This entry gives ionisation energy and electron affinity for 10 single layers. The values come from HSE03 calculations in VASP. The calculations use structures relaxed beforehand with PBE.

```
crystal   ionisation energy (eV)  electron affinity (eV)
ZrTiSnS6                     6.9                     5.8
SnO2                         9.4                     5.6
HfSn2S6                      7.2                     5.5
SnSe2                        6.5                     5.2
SnS2                         7.3                     5.1
GaInSeS                      6.4                     4.4
AlCuI4                       5.6                     4.2
MoSe2                        5.6                     3.9
GaS                          6.7                     3.6
PbO                          5.0                     1.9
```

The electron affinity follows the ionisation energy in most cases. A higher ionisation energy tends to mean a larger electron affinity. An example that breaks the trend is SnS2, whose ionisation energy of 7.3 eV is higher than the 6.9 eV of ZrTiSnS6, but whose electron affinity of 5.1 eV is smaller than the 5.8 eV of ZrTiSnS6.

GaS and GaInSeS also break the trend. GaS has the higher ionisation energy (6.7 eV against 6.4 eV), but its electron affinity of 3.6 eV is smaller than the 4.4 eV of GaInSeS. Mean ionisation energy: 7.5 eV for the 5 crystals that contain tin, 5.9 eV for the rest.